All 11 crystals that contain selenium in the table were calculated in UPET with PET-OMAD-S, and the minimum optical phonon frequency, volume per atom and elastic constant C11 given are the resulting values.

```
crystal               min. optical phonon at Γ (cm⁻¹)  volume per atom (Å³)  C11 (GPa)
Na2Se (antifluorite)                              155                  26.0       42.2
BeCd2Te2Se (P3m1)                                  27                  28.2       55.6
CdHg4Te4Se (R3m)                                   14                  33.4       62.7
Sr2CaSe3 (P-3m1)                                   79                  28.2       81.5
LiCuAg2Se2 (P-6m2)                                −74                  16.4       86.9
ZnCdSe2 (P-4m2)                                    54                  25.1       89.5
Zn2Cd3Se2S3 (R3m)                                  29                  23.8       92.8
Zn7Te6Se (R-3m)                                   −49                  22.0       93.1
Zn4CdSe4S (R3m)                                    31                  22.8       98.8
MgAl2Se2S2 (I4_1md)                                93                  20.3      104.5
Ge2SeS (R-3m)                                     −86                  20.2      110.7
```

The elastic constant C11 ranges from 42.2 GPa for Na2Se up to 110.7 GPa for Ge2SeS. A larger volume per atom tends to go with a lower elastic constant C11, although not in every case. Comparing Zn4CdSe4S and LiCuAg2Se2 shows an exception. The volume per atom is larger for Zn4CdSe4S (22.8 Å³) than for LiCuAg2Se2 (16.4 Å³). The elastic constant C11, however, is higher for Zn4CdSe4S (98.8 GPa) than for LiCuAg2Se2 (86.9 GPa). Taking only the 4 crystals that contain sulfur, the mean elastic constant C11 is 101.7 GPa. For the others it is 73.1 GPa. In the table below, any negative phonon frequency should be read as an imaginary one. Such a mode shows that the structure is not stable as it stands.